## Table of density of states near the Fermi level, lattice parameter a and density for crystals of space group Pmm2 that contain arsenic

The following entries cover 9 crystals of space group Pmm2 that contain arsenic. Their density of states near the Fermi level, lattice parameter a and density are calculated values, obtained with PBEsol in SIESTA. The mean atomic mass requires no calculation beyond the formula itself.

```
crystal    DOS within 0.2 eV of the Fermi level (states/eV per atom)  a (Å)  density (g/cm³)  mean atomic mass (u)
LaPt2GeAs                                                        0.5  4.399           11.580                   135
GaBiAsP                                                          0.3  4.035            5.761                    96
CoPdSbAs                                                         0.6  3.753            8.881                    91
InSbAsP                                                          0.3  4.004            6.255                    86
GaSbAsP                                                          0.4  3.946            4.670                    74
GaBSbAs                                                          0.0  3.814            5.561                    69
GaInAsN                                                          0.2  3.558            5.974                    68
AlGa3As3N                                                        0.0  3.802            5.071                    59
InBAsP                                                           0.1  3.605            5.057                    58
```

No crystal in the table exceeds the lattice parameter a of LaPt2GeAs, which is 4.399 Å, and none falls below that of GaInAsN, which is 3.558 Å. As a rule, though not without exceptions, the crystals whose mean atomic mass is higher also have the larger lattice parameter a. The tendency does not hold for CoPdSbAs and GaSbAsP. With a mean atomic mass of 91 u, CoPdSbAs exceeds GaSbAsP (74 u), while its lattice parameter a of 3.753 Å is smaller than the 3.946 Å of GaSbAsP. A mean lattice parameter a of 3.722 Å is found for the 3 crystals that contain indium, and one of 3.958 Å for the remainder.